Calculated density of states near the Fermi level, density and mean nearest-neighbour distance of crystals that contain copper

This table reports calculated density of states near the Fermi level, density and mean nearest-neighbour distance for 7 crystals that contain copper. The calculations were made with HSE06 in VASP 6.6.1. I obtained the mean atomic mass from the formula, not from the calculations.

| crystal | DOS within 0.2 eV of the Fermi level (states/eV per atom) | mean atomic mass (u) | density (g/cm³) | mean nearest-neighbour distance (Å) |
|---|---|---|---|---|
| CuAu (CsCl type) | 0.2 | 130.26 | 14.651 | 2.68 |
| CuAg (CsCl type) | 0.3 | 85.71 | 9.565 | 2.68 |
| Cu3Sn (Fm-3m) | 0.2 | 77.34 | 8.883 | 2.66 |
| Cu2Ge (antifluorite) | 0.3 | 66.57 | 7.241 | 2.46 |
| MgCuSb (half-Heusler) | 0.1 | 69.87 | 5.837 | 2.69 |
| Al2Cu (I4/mmm) | 0.3 | 39.17 | 4.457 | 2.65 |
| Al2Cu (I4/mcm) | 0.3 | 39.17 | 4.409 | 2.52 |

The mean nearest-neighbour distance ranges from 2.46 Å for Cu2Ge to 2.69 Å for MgCuSb. Where one crystal has a higher density of states near the Fermi level than another, its mean nearest-neighbour distance is in most cases smaller. CuAg does not fit this tendency: its density of states near the Fermi level is higher than that of Cu3Sn (0.3 states/eV per atom against 0.2 states/eV per atom), yet its mean nearest-neighbour distance is larger (2.68 Å against 2.66 Å).